**Calculated product of resistivity and mean free path, density, density of states near the Fermi level and Drude plasma energy of crystals of two elements**

We calculated the product of resistivity and mean free path, density, density of states near the Fermi level and Drude plasma energy of 9 crystals of two elements with PBEsol, running the unnamed code, and the values are set out in the table below.

```
crystal     structure  resistivity × mean free path (×10⁻¹⁶ Ω m²)  density (g/cm³)  DOS within 0.2 eV of the Fermi level (states/eV per atom)  Drude plasma energy (eV)
TiAl           P4/nmm                                       10.26              3.9                                                      0.939                     4.474
Al3Ni            Pmmm                                        7.70              4.2                                                      0.409                     7.761
In5Ag          P4/mmm                                        7.87              8.0                                                      0.415                     9.268
In3Ag           P-3m1                                        8.38              8.2                                                      0.443                     8.930
V3Pd2          I4/mmm                                        9.49              8.9                                                      0.903                     4.566
Ga2Au    antifluorite                                       10.23              9.9                                                      0.308                     7.641
In2Au          P4/mmm                                       12.04             10.5                                                      0.336                     6.908
InAu3          I4/mmm                                       10.50             16.4                                                      0.305                     7.575
Au5Pd             R32                                        9.12             18.2                                                      0.315                     7.590
```

The highest density of states near the Fermi level in the table was that of TiAl, 0.939 states/eV per atom, and the lowest was that of InAu3, 0.305 states/eV per atom. In most cases, a crystal with a higher density than another had a lower density of states near the Fermi level.

One exception was V3Pd2: its density was higher than that of Al3Ni (8.9 g/cm³ against 4.2 g/cm³), yet its density of states near the Fermi level, 0.903 states/eV per atom, was higher than the 0.409 states/eV per atom of Al3Ni. Splitting the table into the 4 crystals that contain gold and the rest gave mean values of the density of states near the Fermi level of 0.316 states/eV per atom and 0.622 states/eV per atom, respectively.